# Calculated distance to the site's neighbours and maximum gap near the Fermi level for bismuth-doped crystals

The following table contains calculated values: the distance to the site's neighbours and maximum gap near the Fermi level of 18 bismuth-doped crystals, obtained with r2SCAN+rVV10 in VASP 6.6.1.

```
crystal      crystal structure                                                                defect  mean distance to neighbours (Å)  max. gap near the Fermi level (eV)
Ga2SeS                   P-6m2                                            Bi-doped, cell of 32 atoms                             2.67                                1.38
Al4TeSe2S                 P3m1                                            Bi-doped, cell of 32 atoms                             2.68                                0.66
PtS2                 CdI2 type                                            Bi-doped, cell of 27 atoms                             2.68                                0.43
HfSnS4                   P-3m1                                            Bi-doped, cell of 24 atoms                             2.68                                1.11
TiSn2S6                   C2/m                                            Bi-doped, cell of 27 atoms                             2.69                                0.54
Ga2TeSe                 P6_3mc  Bi-doped, +0.8% biaxial strain in the (0001) plane, cell of 32 atoms                             2.71                                0.39
Ge7SnSe8                    Cm                                            Bi-doped, cell of 32 atoms                             2.78                                0.73
Ge3SnSe3S                   Pm                                            Bi-doped, cell of 32 atoms                             2.78                                0.74
WTe2                  P6_3/mmc                                            Bi-doped, cell of 24 atoms                             2.86                                0.75
Mo4Te5Se3                   Pm                                            Bi-doped, cell of 24 atoms                             2.87                                0.81
W2Te2SeS                  P3m1                                            Bi-doped, cell of 24 atoms                             2.87                                0.41
GeSb2Te3S                  R3m                                            Bi-doped, cell of 28 atoms                             2.99                                0.31
SnSb2Te2Se2                R3m                                            Bi-doped, cell of 28 atoms                             2.99                                0.34
GeSnTeS                    R3m                                            Bi-doped, cell of 28 atoms                             3.03                                0.45
GeSb2Te4                   R3m                                            Bi-doped, cell of 28 atoms                             3.12                                0.29
GeSb4Te7                 P-3m1                                            Bi-doped, cell of 48 atoms                             3.13                                0.36
Sb2Te3                    R-3m                                            Bi-doped, cell of 35 atoms                             3.15                                0.30
Ge2Sn2Te3Se                 Pm                                            Bi-doped, cell of 32 atoms                             3.29                                0.30
```

Bi-doped Ga2SeS shows the largest maximum gap near the Fermi level in the table (1.38 eV), while the smallest belongs to Bi-doped GeSb2Te4 (0.29 eV). In general, a larger maximum gap near the Fermi level goes together with a smaller distance to the site's neighbours. Not every pair follows this pattern. For Bi-doped Mo4Te5Se3 the maximum gap near the Fermi level is 0.81 eV and for Bi-doped PtS2 it is 0.43 eV, so Bi-doped Mo4Te5Se3 has the larger maximum gap near the Fermi level, yet the distance to the site's neighbours of Bi-doped Mo4Te5Se3, 2.87 Å, is larger than the 2.68 Å of Bi-doped PtS2. For the 12 crystals that contain tellurium, the maximum gap near the Fermi level averages 0.45 eV, against 0.82 eV for the other crystals.